### Distance to the site's neighbours, change in volume per atom and maximum gap near the Fermi level of point defects in crystals that contain oxygen from calculation

I ran PBE calculations in VASP for 13 point defects in crystals that contain oxygen, and the table gives the distance to the site's neighbours, change in volume per atom and maximum gap near the Fermi level that came out of them.

```json
[
  {"crystal": "Na5ReO6", "crystal structure": "C2/m", "defect": "20% Mg", "mean distance to neighbours (Å)": 2.1455, "change in volume (%)": -6.2, "max. gap near the Fermi level (eV)": 2.084},
  {"crystal": "KNbO3", "crystal structure": "R3m", "defect": "14.3% Sr", "mean distance to neighbours (Å)": 2.8028, "change in volume (%)": -2.3, "max. gap near the Fermi level (eV)": 1.726},
  {"crystal": "BaTiO3", "crystal structure": "R3m", "defect": "La-doped, −1% biaxial strain in the (0001) plane, cell of 35 atoms", "mean distance to neighbours (Å)": 2.7745, "change in volume (%)": -1.9, "max. gap near the Fermi level (eV)": 2.061},
  {"crystal": "PbTiO3", "crystal structure": "P4mm", "defect": "5.56% N", "mean distance to neighbours (Å)": 1.8263, "change in volume (%)": -0.7, "max. gap near the Fermi level (eV)": 1.623},
  {"crystal": "Cu2O", "crystal structure": "Pn-3m", "defect": "12.5% N", "mean distance to neighbours (Å)": 1.8182, "change in volume (%)": -0.6, "max. gap near the Fermi level (eV)": 0.468},
  {"crystal": "MgZn5O6", "crystal structure": "P3m1", "defect": "Al-doped, cell of 36 atoms", "mean distance to neighbours (Å)": 1.8170, "change in volume (%)": -0.2, "max. gap near the Fermi level (eV)": 0.764},
  {"crystal": "LaTaO4", "crystal structure": "Cmc2_1", "defect": "6.25% N", "mean distance to neighbours (Å)": 2.0374, "change in volume (%)": 0.1, "max. gap near the Fermi level (eV)": 2.023},
  {"crystal": "TiO2", "crystal structure": "I4_1/amd", "defect": "N-doped, cell of 30 atoms", "mean distance to neighbours (Å)": 2.0064, "change in volume (%)": 0.4, "max. gap near the Fermi level (eV)": 0.990},
  {"crystal": "ZrO2", "crystal structure": "Pca2_1", "defect": "6.25% F", "mean distance to neighbours (Å)": 2.2592, "change in volume (%)": 0.8, "max. gap near the Fermi level (eV)": 3.712},
  {"crystal": "SiO2", "crystal structure": "C2", "defect": "Ge-doped, cell of 24 atoms", "mean distance to neighbours (Å)": 1.7626, "change in volume (%)": 1.1, "max. gap near the Fermi level (eV)": 5.095},
  {"crystal": "MgZnO2", "crystal structure": "P3m1", "defect": "Sn-doped, cell of 36 atoms", "mean distance to neighbours (Å)": 2.2983, "change in volume (%)": 2.4, "max. gap near the Fermi level (eV)": 1.177},
  {"crystal": "Cd2SnO4", "crystal structure": "Imma", "defect": "Bi-doped, cell of 28 atoms", "mean distance to neighbours (Å)": 2.2765, "change in volume (%)": 2.7, "max. gap near the Fermi level (eV)": 0.896},
  {"crystal": "La2O3", "crystal structure": "P-3m1", "defect": "Cl-doped, cell of 30 atoms", "mean distance to neighbours (Å)": 2.7611, "change in volume (%)": 4.0, "max. gap near the Fermi level (eV)": 3.579}
]
```

I find the largest maximum gap near the Fermi level for Ge-doped SiO2, 5.095 eV, and the smallest for Cu2O with 12.5% N, 0.468 eV. Knowing the distance to the site's neighbours of a crystal in this table tells me little about its maximum gap near the Fermi level. The distance to the site's neighbours of ZrO2 with 6.25% F (2.2592 Å) is close to that of Bi-doped Cd2SnO4 (2.2765 Å). Their maximum gaps near the Fermi level, however, differ clearly, at 3.712 eV and 0.896 eV.